The table lists the ionisation energy, electron affinity and minimum direct gap of 10 films that contain oxygen. All values were calculated with PBEsol in SIESTA. The structures used here come from an earlier relaxation with PBE.

```
crystal          crystal structure    film  ionisation energy (eV)  electron affinity (eV)  minimum direct gap (eV)
GaInO3(0001)                   R-3   4.8 Å                    5.30                    4.05                    1.300
LaAgSO(100)                 P4/nmm   8.2 Å                    4.00                    2.50                    1.504
Li2ZrO3(010)                  C2/c   4.5 Å                    4.61                    2.93                    1.679
ZnAlInO4(11-20)                R3m   6.6 Å                    6.21                    4.47                    1.793
AlGaO3(11-20)                  R-3   9.9 Å                    7.08                    4.99                    2.096
KSbO3(11-20)                   R-3  11.0 Å                    6.05                    3.85                    2.209
Sr2HfSnO6(100)                I4/m   8.7 Å                    5.73                    3.38                    2.379
HfGeO4(001)                 I4_1/a   5.3 Å                    7.24                    4.08                    3.466
Sc2Si2O7(110)                 C2/m   5.1 Å                    6.84                    3.31                    3.559
ZrO2(100)                   Pca2_1  10.6 Å                    6.99                    3.35                    3.644
```

In most cases, a larger minimum direct gap goes with a higher ionisation energy. There may be exceptions. Sr2HfSnO6(100) and ZnAlInO4(11-20) go against this trend. The minimum direct gap of Sr2HfSnO6(100) is larger (2.379 eV against 1.793 eV). But its ionisation energy is lower (5.73 eV against 6.21 eV).